The table below lists the volume per atom, density and formation energy of 12 crystals of space group Pm-3m, all calculated with PBEsol in CP2K 2026.2.

\begin{tabular}{lrrr}
\hline
crystal & volume per atom (Å³) & density (g/cm³) & formation energy (eV/atom) \\
\hline
Sn3PbTe4 & 33.0 & 6.8 & -0.33 \\
GaFe3C & 10.4 & 8.0 & -0.07 \\
Ca4Te3Se & 30.2 & 4.3 & -1.76 \\
ScAg3C & 16.0 & 7.9 & 0.57 \\
SrSn3Te4 & 33.6 & 5.9 & -0.64 \\
Pd3PtSi8 & 16.1 & 6.4 & -0.35 \\
RbAg3Cl4 & 23.9 & 4.8 & -0.72 \\
Y4PTe3 & 26.9 & 5.9 & -1.38 \\
Cd3PbSe4 & 24.4 & 7.3 & -0.44 \\
Ca3PCl3 & 25.5 & 2.4 & -2.04 \\
SrB6 & 10.5 & 3.4 & -0.43 \\
Rb3AgCl4 & 31.6 & 3.3 & -1.53 \\
\hline
\end{tabular}

Looking at formation energy alone, ScAg3C leads with 0.57 eV/atom, and Ca3PCl3 trails with −2.04 eV/atom. By and large, the higher the formation energy, the higher the density. SrB6 and Y4PTe3 go against this tendency. SrB6 has the higher formation energy (−0.43 eV/atom against −1.38 eV/atom), yet its density is lower than that of Y4PTe3: 3.4 g/cm³ compared with 5.9 g/cm³. On average, the formation energy comes to −1.43 eV/atom for the 3 crystals that contain chlorine, and to −0.54 eV/atom for the rest.